The table lists density of states near the Fermi level and work function for 10 films that contain aluminium, calculated with rev-vdW-DF2 in CP2K. Structures were relaxed beforehand with PBEsol.

| crystal | crystal structure | film | DOS within 0.2 eV of the Fermi level (states/eV per atom) | work function (eV) |
|---|---|---|---|---|
| AlB2(11-20) | P6/mmm | 7.5 Å | 0.18 | 5.03 |
| TiNb3Al2Ru6(10-10) | P-3m1 | 11.3 Å | 0.58 | 4.19 |
| LiAlSi(001) | P4/nmm | 13.2 Å | 0.15 | 3.38 |
| TiAl2Cu(110) | P4/mmm | 8.1 Å | 0.57 | 4.38 |
| ZrHf3Al4(110) | – | 12 Å, Zr at the surface | 0.90 | 3.29 |
| AlSb(100) | I-4m2 | 21.7 Å | 0.35 | 4.31 |
| Hf3TaAl4(110) | – | 12 Å, Ta at the surface | 0.69 | 4.15 |
| Al2Au5(311) | – | 9 Å, Al at the surface | 0.37 | 4.81 |
| HfAl(110) | – | 12 Å, Hf at the surface | 0.92 | 3.45 |
| AlCo(001) | P2_13 | 11.4 Å | 1.07 | 4.69 |

At 1.07 states/eV per atom, the density of states near the Fermi level of AlCo(001) is the highest density of states near the Fermi level in the table. At 0.15 states/eV per atom, that of LiAlSi(001) is the lowest density of states near the Fermi level. Across the table, work function and density of states near the Fermi level vary without a clear relation. Averaged over the 3 crystals that contain hafnium, the density of states near the Fermi level is 0.84 states/eV per atom. Over the others it is 0.47 states/eV per atom.